A table of density and volume per atom for crystals of three elements

Using VASP with PBE+D3(BJ), we calculated the density and volume per atom of 15 crystals of three elements. The results are tabulated here. Mean atomic masses follow directly from the chemical formulae and were not computed.

| crystal | structure | mean atomic mass (u) | density (g/cm³) | volume per atom (Å³) |
|---|---|---|---|---|
| Ca3AsP | Pm-3m | 45 | 2.6 | 29.2 |
| H2C3Br | P2_1/c | 20 | 2.4 | 13.7 |
| P2CO3 | P6/mmm | 20 | 3.1 | 10.8 |
| Y2CF2 | P-3m1 | 46 | 5.2 | 14.6 |
| PtSeS | P3m1 | 102 | 9.2 | 18.4 |
| LaIrSi3 | I4mm | 83 | 7.8 | 17.7 |
| ZrSiTe | P4/nmm | 82 | 6.6 | 20.7 |
| TiP2O2 | P-3m1 | 28 | 3.5 | 13.5 |
| Ag2ClF | R-3m | 68 | 6.5 | 17.3 |
| MgBe2S4 | P-3m1 | 24 | 2.6 | 15.5 |
| ZnGe2P6 | R-3m | 44 | 4.1 | 17.8 |
| YAlRh | Pnma | 73 | 6.5 | 18.6 |
| KYSi4 | P4/mmm | 40 | 2.9 | 22.9 |
| Li3HSe | Pm-3m | 20 | 3.0 | 11.2 |
| LaRuSi3 | I4mm | 65 | 6.1 | 17.6 |

The highest density in the table belongs to PtSeS (9.2 g/cm³), the lowest to H2C3Br (2.4 g/cm³). The data show a tendency for density to be higher where mean atomic mass is higher. Compared with P2CO3, Ca3AsP has a higher mean atomic mass (45 u versus 20 u) and yet a lower density (2.6 g/cm³ versus 3.1 g/cm³). The lower density of Ca3AsP compared with P2CO3, despite heavier atoms, follows from the room its atoms occupy: the volume per atom is 29.2 Å³ against 10.8 Å³. Density is mean atomic mass divided by volume per atom. The trend is also broken by MgBe2S4, whose mean atomic mass (24 u) is higher than that of Li3HSe (20 u) but whose density (2.6 g/cm³) is lower than the 3.0 g/cm³ found for Li3HSe. Because density is mean atomic mass over volume per atom, the larger volume per atom of MgBe2S4 (15.5 Å³, against 11.2 Å³ for Li3HSe) makes it less dense than Li3HSe, even though its atoms are heavier. On average, density is 3.3 g/cm³ for the 4 crystals that contain phosphorus and 5.3 g/cm³ for the rest.